Films that contain phosphorus: ionisation energy, band gap and electron affinity

Using GPAW 26.7.0 with PBE+D3, the ionisation energy, band gap and electron affinity were calculated for 13 films that contain phosphorus. The table below shows what came out. These calculations did not relax the structures themselves. The structures had already been relaxed with PBEsol.

\begin{tabular}{lrrrrr}
\hline
crystal & crystal structure & film & ionisation energy (eV) & band gap (eV) & electron affinity (eV) \\
\hline
AlGaPN(010) & Cm & 7.0 Å & 4.89 & 1.04 & 3.853 \\
Ga3As2P(10-10) & P6\_3mc & 10.2 Å & 4.91 & 1.03 & 3.885 \\
BeSiP2(11-20) & R3m & 10.8 Å & 5.12 & 0.19 & 4.924 \\
Ga2AsP(110) & I-42d & 9.8 Å & 5.12 & 0.84 & 4.275 \\
GaInBP3(11-20) & P3m1 & 7.5 Å & 5.12 & 0.91 & 4.213 \\
GaIn2P3(11-20) & P3m1 & 8.1 Å & 5.22 & 1.38 & 3.847 \\
AlGa2SbP2(11-20) & P3m1 & 4.0 Å & 5.25 & 1.79 & 3.459 \\
Al3Ga2As3P2(010) & Cm & 7.9 Å & 5.37 & 1.17 & 4.205 \\
AlGa2As2P(100) & I-4m2 & 4.0 Å & 5.41 & 1.69 & 3.717 \\
AlGa2P3(100) & I-4m2 & 5.8 Å & 5.51 & 0.43 & 5.082 \\
Al2GaP3(010) & – & 12 Å, P at the surface & 5.57 & 1.26 & 4.310 \\
GaInP2(11-20) & P3m1 & 4.0 Å & 5.67 & 1.91 & 3.766 \\
AlP(11-20) & wurtzite & 9.7 Å & 5.69 & 1.90 & 3.787 \\
\hline
\end{tabular}

The electron affinity spans a range from 3.459 eV for AlGa2SbP2(11-20) up to 5.082 eV for AlGa2P3(100). These are the smallest and largest values in the table. In this table, a larger electron affinity mostly comes with a smaller band gap. We should read this as a tendency, since not every pair of crystals follows it. Al2GaP3(010) does not follow this pattern. Its electron affinity of 4.310 eV is larger than the 3.885 eV of Ga3As2P(10-10), yet its band gap, 1.26 eV, is larger than that of Ga3As2P(10-10) (1.03 eV). Let us look at one more case that does not follow the pattern. For GaInP2(11-20) the electron affinity is 3.766 eV and for AlGa2SbP2(11-20) it is 3.459 eV, so GaInP2(11-20) has the larger electron affinity. Even so, its band gap of 1.91 eV is larger than the value of 1.79 eV for AlGa2SbP2(11-20).